Calculated values of elastic constant C12, shear modulus and elastic constant C13 for 16 crystals that contain zinc are collected in the table. All calculations used PET-OMAD-S and were run in UPET.

```
crystal        structure  C12 (GPa)  shear modulus (GPa)  C13 (GPa)
ZnAlInSe4            I-4         32                   21       25.1
HgZnTe2             P3m1         35                   16       28.0
Zn2CdHgTe4          P3m1         35                   16       28.9
BaZn2P2           I4/mmm         25                   34       33.3
SrZn2P2            P-3m1         33                   45       36.0
Zn4TeSeS2            R3m         43                   29       36.4
Sc2Zn2P2C          P-6m2         83                   47       36.8
Zn3Hg3TeSe2S3       P31m         46                   19       39.0
Mg3Zn4HgS8           R3m         47                   23       43.1
MgZn2CdS4           P3m1         51                   23       44.3
Mg2Zn3Hg3S8         P3m1         49                   19       45.9
ZnCuAgSiSe4          I-4         55                   23       57.0
ZrZnCu2Se4           I-4         60                   15       60.0
MgZnO2               R3m        102                   43       82.7
MgZnSi2O6             R3        149                  101       84.3
MgZn2N2            P-3m1        106                   61       88.3
```

At the top of the elastic constant C12 scale stands MgZnSi2O6 with 149 GPa, at the bottom BaZn2P2 with 25 GPa. Crystals with a higher elastic constant C13 tend to have a higher elastic constant C12 as well. One departure from this trend concerns Mg2Zn3Hg3S8 and Sc2Zn2P2C. Although the elastic constant C13 of Mg2Zn3Hg3S8 is higher (45.9 GPa versus 36.8 GPa), its elastic constant C12 is lower (49 GPa versus 83 GPa). Crystals that contain magnesium, 6 in number, average 84 GPa in elastic constant C12, while the remainder average 45 GPa.